# Calculated change in volume per atom and maximum atomic spin moment for point defects in crystals that contain silicon

The table below gives the change in volume per atom and maximum atomic spin moment for 18 point defects in crystals that contain silicon. All numbers come from PBE calculations run in VASP 6.6.1.

| crystal | crystal structure | defect | change in volume (%) | max. spin moment of an atom (μB) |
|---|---|---|---|---|
| Si | diamond | N-doped, cell of 32 atoms | −4.1 | 0.05 |
| Si2PbN4 | I-42d | In-doped, cell of 28 atoms | −0.6 | 0.06 |
| Ge2SiN4 | I-42d | Al-doped, cell of 28 atoms | 0.2 | 0.06 |
| Mg4SiGeO8 | P3m1 | Li-doped, cell of 28 atoms | 2.3 | 0.14 |
| LaTaSi2O8 | I-4m2 | In-doped, cell of 36 atoms | 7.3 | 0.16 |
| Si3Ge2O10 | C2 | In-doped, cell of 30 atoms | 3.4 | 0.17 |
| SiO2 | P3_121 | 16.7% B | −5.1 | 0.20 |
| Si3N4 | P31c | Bi-doped, cell of 28 atoms | 5.7 | 0.23 |
| Si2GeO6 | C2 | 16.7% H | 16.0 | 0.33 |
| Si2GeN4 | I-42d | C-doped, cell of 28 atoms | 1.2 | 0.35 |
| TiSiO4 | C2 | 6.25% N, +0.5% biaxial strain in the (110) plane | 0.8 | 0.53 |
| LaScSi2O7 | C2 | 4.76% N | 0.9 | 0.53 |
| NiSi | Pnma | 25% Fe | −1.1 | 0.58 |
| CoSi | CsCl type | Fe-doped, cell of 32 atoms | 0.1 | 1.08 |
| NiMoSi | half-Heusler | Ge-doped, cell of 24 atoms | 0.6 | 1.17 |
| VNiSi | half-Heusler | Ta-doped, cell of 24 atoms | 1.7 | 1.20 |
| TiVSi4 | P2_1/m | Cr-doped, cell of 24 atoms | −0.2 | 1.53 |
| TaSiC2 | P6_3mc | Cr-doped, cell of 32 atoms | −1.5 | 1.89 |

In this table, the change in volume per atom and the maximum atomic spin moment are not clearly related. The table spans values of the maximum atomic spin moment from 0.05 μB to 1.89 μB. The top value is found for Cr-doped TaSiC2. The bottom value is found for N-doped Si.